**Table of effective electron mass, band gap and effective hole mass for crystals that contain cadmium**

Listed are 13 crystals that contain cadmium with their effective electron mass, band gap and effective hole mass, as calculated by r2SCAN in VASP 6.6.1. The geometries were taken from an earlier relaxation with PBE. The mean atomic mass follows directly from the formula of each crystal and is not a calculated result.

```
crystal	mean atomic mass (u)	electron mass (mₑ)	band gap (eV)	hole mass (mₑ)
Mg6ZnCdO8 (C2/m)	28	0.373	3.2	1.1
CdGe2SnO7 (C2)	44	0.254	2.3	2.4
Mg3Zn3Cd2O8 (P3m1)	39	0.240	1.1	0.9
MgZn3CdS5 (R3m)	49	0.200	2.1	0.6
Zn4CdS5 (I-4m2)	53	0.185	2.2	0.4
Zn3CdS4 (Amm2)	55	0.180	2.1	0.4
Mg2Cd6Se5S3 (Cm)	76	0.146	1.4	0.4
Zn3CdO4 (Amm2)	47	0.125	0.6	0.4
Zn3CdTe2Se2 (Cmm2)	90	0.105	1.1	0.2
Zn3CdTe4 (Amm2)	102	0.103	1.3	0.2
Zn4CdTe5 (I-4m2)	101	0.101	1.4	0.2
Cd3HgSe3S (Pm)	101	0.067	0.6	0.2
Cd3Hg2SeS4 (R3m)	95	0.056	0.4	0.2
```

The effective electron mass is largest for Mg6ZnCdO8, with 0.373 mₑ, and smallest for Cd3Hg2SeS4, with 0.056 mₑ. The effective hole mass and the effective electron mass tend to rise together, with a larger effective hole mass usually accompanied by a larger effective electron mass. The tendency does not hold for CdGe2SnO7 compared with Mg6ZnCdO8. With effective hole mass values of 2.4 mₑ and 1.1 mₑ, their effective electron masses are 0.254 mₑ and 0.373 mₑ, so the effective electron mass of CdGe2SnO7 is smaller. Averaged over the 4 crystals that contain oxygen, the effective electron mass is 0.248 mₑ. For the remaining crystals the average is 0.127 mₑ. Whether each of these crystals can actually be made is not established by such calculations, and some exist only on paper.